This section turns to 15 crystals that contain molybdenum, whose formation energy and volume per atom were computed with r2SCAN as implemented in GPAW 26.7.0 and are listed in the table that follows. The mean atomic mass is not a calculated result. It follows directly from the formula.

```
crystal     structure  formation energy (eV/atom)  mean atomic mass (u)  volume per atom (Å³)
W2MoSi6          C222                      -0.301                    70                 13.39
MoN         rock salt                      -0.079                    55                 10.12
WMoSi4           Cmmm                      -0.383                    65                 13.45
TiMoSe4          Imma                      -0.822                    77                 21.39
Mo2B           I4/mcm                      -0.327                    68                 12.15
Zn3MoN4        Pmn2_1                      -0.367                    44                 12.01
Mo6C5            C2/m                      -0.018                    58                 11.40
Ta2ReMoP4        Pmm2                      -0.696                    96                 14.96
MoB2             R-3m                      -0.448                    39                  9.12
HfWMoC2           R3m                      -0.252                    96                 12.68
ZrMoSi4          Cmme                      -0.347                    50                 15.01
TiAl3Co3Mo       R-3m                      -0.213                    50                 13.52
ReWMoSe9         P3m1                       0.171                    98                 31.01
TaNbW5Mo          R3m                      -0.067                   161                 16.37
TiMoCN            R3m                      -0.852                    42                 10.02
```

- Start with the extremes. ReWMoSe9 has the largest volume per atom in the table, at 31.01 Å³. MoB2 has the smallest, at 9.12 Å³.
- There is a trend here. As the volume per atom goes up, the mean atomic mass tends to go up too. Expect some exceptions.
- Not every pair follows the trend. For ZrMoSi4 the volume per atom is 15.01 Å³ and the mean atomic mass is 50 u. For HfWMoC2 they are 12.68 Å³ and 96 u. So ZrMoSi4 has the larger volume per atom, but its mean atomic mass is lower.
- Another exception is TiAl3Co3Mo compared with Mo2B. The volume per atom of TiAl3Co3Mo is larger (13.52 Å³ vs. 12.15 Å³). Its mean atomic mass, however, is lower (50 u vs. 68 u).